### Crystals of two elements and their mean nearest-neighbour distance, density, formation energy and minimum direct gap

We calculated the mean nearest-neighbour distance, density, formation energy and minimum direct gap of 8 crystals of two elements with BLYP, using VASP 6.6.1, and the results are listed below.

\begin{tabular}{lrrrrr}
\hline
crystal & structure & mean nearest-neighbour distance (Å) & density (g/cm³) & formation energy (eV/atom) & minimum direct gap (eV) \\
\hline
SiO2 & P6\_222 & 1.6285 & 2.341 & -2.8825 & 5.69 \\
SiO2 & P3\_221 & 1.6294 & 2.390 & -2.8828 & 5.89 \\
SiO2 & C222\_1 & 1.6248 & 2.033 & -2.8983 & 5.46 \\
Mg2C3 & C2/m & 1.6947 & 2.490 & -0.0878 & 2.11 \\
SiO2 & rutile & 1.7841 & 4.037 & -2.5701 & 4.81 \\
SiGe & P3m1 & 2.4554 & 3.624 & 0.0321 & 0.32 \\
SiO2 & fluorite & 2.0018 & 4.040 & -1.4591 & 2.13 \\
Al4C3 & R-3m & 1.9861 & 2.873 & -0.3989 & 2.30 \\
\hline
\end{tabular}

SiO2 (P3_221) comes out on top in minimum direct gap, at 5.89 eV, while SiGe sits at the bottom with 0.32 eV. Crystals with a larger minimum direct gap tend to have a lower formation energy, though not in every case. The tendency does not hold for SiO2 (P6_222) and SiO2 (C222_1). The minimum direct gap of SiO2 (P6_222) is 5.69 eV and that of SiO2 (C222_1) is 5.46 eV, but the formation energy of SiO2 (P6_222) (-2.8825 eV/atom) is higher than that of SiO2 (C222_1) (-2.8983 eV/atom). Crystals that contain oxygen (5 of them) have a mean minimum direct gap of 4.80 eV, whereas the other crystals average 1.58 eV.